### A table of maximum shift of a host atom and maximum atomic spin moment for point defects in crystals that contain zinc

This table brings together 11 point defects in crystals that contain zinc and their maximum shift of a host atom and maximum atomic spin moment. The numbers come from PBE calculations run in the unnamed code.

| crystal | crystal structure | defect | max. shift of a host atom (Å) | max. spin moment of an atom (μB) |
|---|---|---|---|---|
| MnZnPd4 | P2_1/m | Pd vacancy (next to 1 Mn, 8 Pd and 4 Zn), cell of 23 atoms | 0.185 | 3.974 |
| MgZnSe2 | P3m1 | Zn vacancy, cell of 35 atoms | 0.185 | 0.211 |
| Zn5CoO6 | Cm | Co-on-Zn antisite (site 1 of 5), cell of 36 atoms | 0.024 | 2.364 |
| Sc2ZnGeO6 | R3 | Zn-on-Sc antisite (site 1 of 2), cell of 40 atoms | 0.166 | 0.117 |
| MgZn2S3 | R3m | Zn vacancy (site 1 of 4), cell of 35 atoms | 0.127 | 0.290 |
| Mg2ZnHgO4 | Amm2 | Mg vacancy, cell of 31 atoms | 0.530 | 0.300 |
| Mg3ZnO4 | Cmmm | Mg vacancy (site 1 of 2), cell of 31 atoms | 0.150 | 0.165 |
| MgZnGe4O10 | Amm2 | Ge vacancy (site 2 of 2), cell of 47 atoms | 1.036 | 0.822 |
| MgZnCd2S2O2 | Amm2 | Cd vacancy, cell of 31 atoms | 0.802 | 0.236 |
| Mg3Zn2O5 | R-3m | Mg vacancy (site 2 of 2), cell of 39 atoms | 0.167 | 0.245 |
| MgZnSi2N4 | P2_1 | Si-on-N antisite (site 2 of 4), cell of 32 atoms | 0.369 | 0.145 |

Knowing the maximum atomic spin moment of a crystal here tells you little about its maximum shift of a host atom. On average, the maximum atomic spin moment is 0.302 μB for the 8 crystals that contain magnesium and 2.152 μB for the rest.